## Computed elastic constant C44 and Young's modulus for crystals that contain barium

For 14 crystals that contain barium, I calculated the elastic constant C44 and Young's modulus with MACE-MPA-0 as implemented in MACE. The results are collected in the following table. Calculations of this kind cannot tell whether every crystal listed here can be synthesised, and some are known only as computed structures.

```
crystal              C44 (GPa)  Young's modulus (GPa)
BaZrHfSnO6 (R3m)         46.87                  154.4
Ba2NbAlO6 (P4/mmm)      107.43                  227.7
BaPb5 (P6/mmm)           12.00                   30.1
PaBa2SmO6 (Fm-3m)        48.79                  149.0
Ba2TaSbO6 (P4/mmm)       41.71                  140.2
Ba2Zr3SnO9 (P4/mmm)      27.84                  148.7
BaAu4P2 (R-3m)            9.92                   31.6
BaMg2As2 (P-3m1)         37.22                   78.7
Ba3ZrPb2O9 (P-3m1)       67.61                  159.6
BaAl2 (cubic Laves)      27.37                   70.2
BaCd3Te4 (Pm-3m)         10.77                   40.3
BaBe2As2 (I4/mmm)        33.69                   85.0
Ba2ZrTiO6 (P4/mmm)       90.65                  229.0
Ba2Sn3PbO9 (P4/mmm)      79.27                  202.1
```

The Young's modulus ranges from 30.1 GPa for BaPb5 to 229.0 GPa for Ba2ZrTiO6. Crystals with a higher Young's modulus tend to have a higher elastic constant C44 as well, although the trend is not without exceptions. This does not hold for Ba2Zr3SnO9 and BaMg2As2. Although the Young's modulus of Ba2Zr3SnO9 is higher (148.7 GPa compared with 78.7 GPa), its elastic constant C44 of 27.84 GPa is lower than the 37.22 GPa of BaMg2As2. The mean Young's modulus is 176.3 GPa among the 8 crystals that contain oxygen and 56.0 GPa among the others.